Listed are 13 films that contain carbon. For each, density of states near the Fermi level and work function were calculated with PBE, using CP2K. The calculations use structures previously relaxed with LDA.

```
crystal          crystal structure    film  DOS within 0.2 eV of the Fermi level (states/eV per atom)  work function (eV)
TaNbC2(11-20)                P-6m2   5.5 Å                                                      0.256               3.950
Hf3TiC4(11-20)                R-3m   6.4 Å                                                      0.227               3.263
Nb2CN(10-10)                  R-3m   3.6 Å                                                      0.488               3.497
NbW2CN2(11-20)               P-6m2   4.3 Å                                                      0.709               4.208
Ti5WC6(100)                   C2/m  19.2 Å                                                      0.249               4.051
TiTaNbC3(11-20)               P3m1   7.7 Å                                                      0.367               3.844
Nb2GaC(10-10)             P6_3/mmc  13.4 Å                                                      0.524               4.083
TaNb2CN2(010)                 Immm   8.8 Å                                                      0.463               3.357
Hf3CN2(10-10)                P-3m1   8.3 Å                                                      0.345               3.864
NbC(001)                 rock salt   8.9 Å                                                      0.377               3.654
HfMoCN(11-20)                 P3m1   8.8 Å                                                      0.561               3.891
Si4GeC(010)                   Imm2   3.6 Å                                                      0.366               4.747
Si2GeC(11-20)                 P3m1   5.1 Å                                                      0.249               4.703
```

Density of states near the Fermi level: maximum 0.709 states/eV per atom for NbW2CN2(11-20), minimum 0.227 states/eV per atom for Hf3TiC4(11-20). The values of density of states near the Fermi level give no clear indication of work function here. The 5 crystals that contain nitrogen have a mean density of states near the Fermi level of 0.513 states/eV per atom. For the others, the mean is 0.327 states/eV per atom.